This covers 10 crystals of four elements. The minimum optical phonon frequency, longitudinal speed of sound and elastic constant C33 in the table were all obtained from BEEF-vdW calculations in VASP.

| crystal | structure | min. optical phonon at Γ (cm⁻¹) | longitudinal speed of sound (km/s) | C33 (GPa) |
|---|---|---|---|---|
| Mg2AlAgSe4 | I-42m | 43.9 | 4.19 | 56.27 |
| AlGaIn2Sb4 | P-4m2 | 41.3 | 3.69 | 58.68 |
| MgSn3C4N8 | R-3m | −126.2 | 5.10 | 170.07 |
| CaBiAsO6 | P312 | 102.6 | 5.21 | 107.14 |
| BaBiAsO6 | P312 | 86.4 | 4.67 | 98.32 |
| BaYSe2F | P4/mmm | 45.4 | 4.40 | 135.18 |
| MgSnPbS3 | P3m1 | 43.3 | 4.31 | 96.74 |
| GaBAsP | R3m | 97.0 | 6.46 | 230.55 |
| Al4Co2AgRu | I4/mmm | 118.8 | 6.34 | 203.22 |
| MgSnPbTe3 | P3m1 | 35.7 | 3.27 | 60.45 |

There is a general tendency for the longitudinal speed of sound to be higher where the minimum optical phonon frequency is higher, with some exceptions. Mg2AlAgSe4 doesn't fit that tendency. Its minimum optical phonon frequency is higher than that of MgSn3C4N8 (43.9 cm⁻¹ against −126.2 cm⁻¹), yet its longitudinal speed of sound is lower (4.19 km/s against 5.10 km/s). The mean minimum optical phonon frequency is −15.7 cm⁻¹ among the 3 crystals that contain tin and 76.5 cm⁻¹ among the remaining ones. The minimum optical phonon frequency ranges from −126.2 cm⁻¹ for MgSn3C4N8 up to 118.8 cm⁻¹ for Al4Co2AgRu. One thing to keep in mind with these phonon frequencies: the negative ones stand for imaginary frequencies, which point to the structure being unstable in this form.